Crystals of space group P3m1 compared by elastic constant C13, longitudinal speed of sound, Debye temperature and elastic constant C33

The table collects calculated elastic constant C13, longitudinal speed of sound, Debye temperature and elastic constant C33 for 12 crystals of space group P3m1. The method was SevenNet-0, and the program SevenNet.

| crystal | C13 (GPa) | longitudinal speed of sound (km/s) | elastic Debye temperature (K) | C33 (GPa) |
|---|---|---|---|---|
| MgZnCdO3 | 108 | 6.0 | 432.7 | 259.20 |
| Al3NiPt | 98 | 5.0 | 308.7 | 239.13 |
| MgCd2CoO4 | 80 | 4.9 | 282.3 | 145.67 |
| Al3CoCu | 85 | 6.1 | 404.1 | 212.68 |
| Cd6TeSe5 | 31 | 3.3 | 156.4 | 65.61 |
| MnCo2Ni | 174 | 6.2 | 459.8 | 446.78 |
| FeCo2Ni | 101 | 5.7 | 461.1 | 485.49 |
| ZnInNiSn | 61 | 3.6 | 193.1 | 124.12 |
| InAg2Au | 73 | 2.7 | 112.9 | 128.00 |
| MgZnSeS | 36 | 4.8 | 284.4 | 89.47 |
| HfTiSO | 70 | 4.4 | 330.5 | 276.77 |
| Mg7HgTe2S6 | 29 | 4.5 | 252.6 | 76.47 |

On the whole, the Debye temperature is higher where the longitudinal speed of sound is higher, though the tendency is not without exceptions. Compare MgCd2CoO4 with HfTiSO. The longitudinal speed of sound of MgCd2CoO4 is 4.9 km/s, that of HfTiSO 4.4 km/s, and yet the Debye temperature of MgCd2CoO4 (282.3 K) is lower than that of HfTiSO (330.5 K).

The 4 crystals that contain cobalt have a mean longitudinal speed of sound of 5.7 km/s, the others one of 4.3 km/s. No crystal in the table exceeds MnCo2Ni in longitudinal speed of sound, which reaches 6.2 km/s there, and none falls below InAg2Au, at 2.7 km/s.